### Calculated volumes per atom of crystals of space group Fmmm

For 19 crystals of space group Fmmm, the table gives the volumes per atom. These are calculated values, obtained with r2SCAN in the unnamed code. No calculation is behind the mean atomic mass. It is fixed by the composition given in the formula.

| crystal | volume per atom (Å³) | mean atomic mass (u) |
|---|---|---|
| B | 6.75 | 10.8 |
| C | 9.29 | 12.0 |
| Ni | 11.53 | 58.7 |
| Cr | 11.80 | 52.0 |
| Rh | 14.48 | 102.9 |
| Zn | 14.96 | 65.4 |
| Pd | 16.24 | 106.4 |
| W | 16.75 | 183.8 |
| Ti | 18.48 | 47.9 |
| Nb | 18.72 | 92.9 |
| Ta | 18.80 | 180.9 |
| Sc | 25.31 | 45.0 |
| Sb | 26.91 | 121.8 |
| In | 27.59 | 114.8 |
| Se | 28.25 | 79.0 |
| Tl | 31.22 | 204.4 |
| Bi | 31.30 | 209.0 |
| Te | 33.66 | 127.6 |
| I | 40.55 | 126.9 |

Of all entries, I has the largest volume per atom (40.55 Å³) and B has the smallest volume per atom (6.75 Å³). There is a general tendency for a higher mean atomic mass to go with a larger volume per atom. Do not expect it to hold for every pair. Compare Rh with Sc. The mean atomic mass is 102.9 u for Rh and 45.0 u for Sc, so Rh has the higher mean atomic mass. Even so, its volume per atom is smaller: 14.48 Å³ against 25.31 Å³. W is another exception. Its mean atomic mass is higher than that of Se (183.8 u against 79.0 u), yet its volume per atom, at 16.75 Å³, is smaller than the 28.25 Å³ of Se.